### Table: change in volume per atom and distance to the site's neighbours of point defects in crystals that contain phosphorus

We look at 10 point defects in crystals that contain phosphorus. Their change in volume per atom and distance to the site's neighbours were calculated with PET-OMat-S. The code was UPET.

| crystal | crystal structure | defect | change in volume (%) | mean distance to neighbours (Å) |
|---|---|---|---|---|
| LaCo2P2 | I4/mmm | 10% Ni | 0.231 | 2.2456 |
| GaP | wurtzite | 25% Zn | -0.586 | 2.4013 |
| Al6AsP5 | Cm | S-doped, cell of 36 atoms | -0.347 | 2.4575 |
| GaInP2 | R3m | Cd-doped, cell of 28 atoms | -0.041 | 2.5350 |
| Al4SbAsP2 | R3m | Se-doped, cell of 32 atoms | -1.463 | 2.5665 |
| Mn2CoNiP2 | P2_1/m | 25% Fe | -0.858 | 2.6239 |
| ZnSnP2 | I-42d | Er-doped, cell of 32 atoms | 1.169 | 2.6530 |
| AlInSbP | Cm | 11.1% Hg, +2.25% biaxial strain in the (11-20) plane | -0.076 | 2.6922 |
| In2SbP | P3m1 | Cd-doped, cell of 36 atoms | -0.462 | 2.7315 |
| Hg2PI | R3m | 14.3% Se | 2.060 | 2.8187 |

Hg2PI with 14.3% Se has the largest distance to the site's neighbours, at 2.8187 Å. LaCo2P2 with 10% Ni has the smallest, at 2.2456 Å. Distance to the site's neighbours does not tell us much about change in volume per atom here. There is no clear pattern.